Calculations with PBE, performed in GPAW, provide the band gaps of the 12 crystals of space group P3m1 that contain sulfur shown below. The geometries come from an earlier relaxation with r2SCAN. Unlike the other columns, the mean atomic mass is derived from the formula rather than from the calculations.

| crystal | mean atomic mass (u) | band gap (eV) |
|---|---|---|
| Mg2Zn3HgS6 | 53.14 | 1.05 |
| MgZnCd2S4 | 55.34 | 1.52 |
| Cd6SeS5 | 76.14 | 0.80 |
| CdHgTeS | 118.16 | 0.00 |
| Hg6SeS5 | 120.23 | 0.00 |
| Zn4CdS5 | 53.42 | 1.47 |
| MgCd2HgS4 | 72.24 | 0.80 |
| Zn6SeS5 | 52.63 | 1.66 |
| Mg2SeS | 39.91 | 2.72 |
| Cd2SeS | 83.96 | 0.71 |
| ZnHgSeS | 94.25 | 0.34 |
| Zn3Be2HgS6 | 50.59 | 0.97 |

In most cases, a crystal with a higher mean atomic mass than another has the smaller band gap of the two. Against this tendency, the band gap of MgZnCd2S4 is larger than that of Zn3Be2HgS6, 1.52 eV as opposed to 0.97 eV, even though MgZnCd2S4 has the higher mean atomic mass of the two (55.34 u as opposed to 50.59 u). Along Zn6SeS5 1.66 eV, Cd6SeS5 0.80 eV, Hg6SeS5 0.00 eV, where a single element is exchanged for the one below it in the periodic table, every step brings a decrease in band gap.

Calculations with PBE generally underestimate band gaps compared with measurement.